The table lists electron affinity and band gap for 14 films that contain sulfur, calculated with PBEsol in VASP 6.6.1.

```
crystal	crystal structure	film	electron affinity (eV)	band gap (eV)
K2S(111)	antifluorite	17.0 Å	1.08	2.182
RbAuS(100)	Cmcm	6.6 Å	2.44	1.987
CaPbS2(11-20)	R-3m	8.1 Å	2.62	1.849
PbS(110)	rock salt	4.2 Å	3.10	1.746
HfSO(001)	P2_13	5.7 Å	3.16	2.586
Zn3Cd2SeS4(11-20)	R3m	4.0 Å	3.65	2.338
Zn3TeSeS(11-20)	P3m1	6.0 Å	3.74	1.836
Li2In2SeS3(11-20)	–	8 Å, Se at the surface	3.94	2.304
MgCdSeS(11-20)	P3m1	16.7 Å	4.22	1.984
Sb2AsS2(110)	C2/m	7.3 Å	4.23	1.001
Al2In2S5O(100)	C2	9.1 Å	4.61	0.950
La3Ga3S2O7(100)	–	8 Å, S at the surface	4.74	1.751
LiCuS2(100)	Pnnm	8.8 Å	5.16	0.635
HfSnS4(010)	Pc	12.6 Å	5.42	0.701
```

The band gap is largest for HfSO(001) and smallest for LiCuS2(100), at 2.586 eV and 0.635 eV. In most cases a larger electron affinity comes with a smaller band gap. The comparison between Li2In2SeS3(11-20) and CaPbS2(11-20) breaks the pattern. The electron affinity is 3.94 eV for Li2In2SeS3(11-20) and 2.62 eV for CaPbS2(11-20), but the band gap of Li2In2SeS3(11-20), 2.304 eV, is larger than the 1.849 eV found for CaPbS2(11-20). PbS(110) (electron affinity 3.10 eV, band gap 1.746 eV) and HfSO(001) (electron affinity 3.16 eV, band gap 2.586 eV) match in electron affinity but not in band gap.